### Computed shear modulus, mean nearest-neighbour distance and Poisson's ratio of crystals that contain boron

We run PBEsol calculations in GPAW 26.7.0 on 12 crystals that contain boron and collect their shear modulus, mean nearest-neighbour distance and Poisson's ratio in the table below.

| crystal | shear modulus (GPa) | mean nearest-neighbour distance (Å) | Poisson's ratio |
|---|---|---|---|
| LaRh3B (Pm-3m) | 70.10 | 2.2945 | 0.33 |
| AlInB2O6 (R-3) | 99.73 | 1.5151 | 0.28 |
| AlBP2 (P-4m2) | 74.25 | 2.1118 | 0.24 |
| AlB2Sb3 (Imm2) | 55.13 | 2.3287 | 0.23 |
| LaYB4C4 (P4/m) | 122.36 | 1.7681 | 0.22 |
| Sc3InB (Pm-3m) | 58.18 | 2.5085 | 0.22 |
| YB2C2 (P4/mbm) | 134.59 | 1.7445 | 0.21 |
| MoB2 (P6_3/mmc) | 232.58 | 1.9291 | 0.19 |
| VB2 (P6/mmm) | 253.65 | 1.9108 | 0.17 |
| B3SbAs2 (I-4m2) | 110.25 | 2.1123 | 0.16 |
| MgHf2B6 (R-3m) | 210.87 | 2.0256 | 0.14 |
| Sc2TiB6 (R-3m) | 226.70 | 1.9928 | 0.12 |

Of all these crystals, AlB2Sb3 shows the lowest shear modulus at 55.13 GPa, while VB2 reaches 253.65 GPa, the highest shear modulus here. The table shows a clear tendency. Crystals whose shear modulus is higher mostly have a Poisson's ratio that is lower. Compare AlInB2O6 with Sc3InB. With 99.73 GPa against 58.18 GPa, AlInB2O6 has the higher shear modulus, yet its Poisson's ratio of 0.28 comes out higher than the 0.22 we find for Sc3InB.